Calculated values of the mean nearest-neighbour distance and density of states near the Fermi level are reported here for 13 crystals of space group P6/mmm. All calculations used PBEsol as implemented in VASP.

| crystal | mean nearest-neighbour distance (Å) | DOS within 0.2 eV of the Fermi level (states/eV per atom) |
|---|---|---|
| Hf | 2.91 | 0.82 |
| RuSi2 | 2.48 | 0.56 |
| AlCo | 2.43 | 1.17 |
| Sc2Hf2Al3 | 2.80 | 0.83 |
| LuCu5 | 2.52 | 0.51 |
| NaZn2 | 2.76 | 0.34 |
| Cd | 2.92 | 0.39 |
| LiZn2 | 2.55 | 0.26 |
| LaB2 | 2.22 | 0.57 |
| LuCo3Ag2 | 2.57 | 0.87 |
| YCo3B2 | 2.19 | 0.56 |
| ErGa2 | 2.70 | 1.82 |
| ScNi5 | 2.41 | 1.04 |

Comparing density of states near the Fermi level with mean nearest-neighbour distance across the table reveals no clear trend.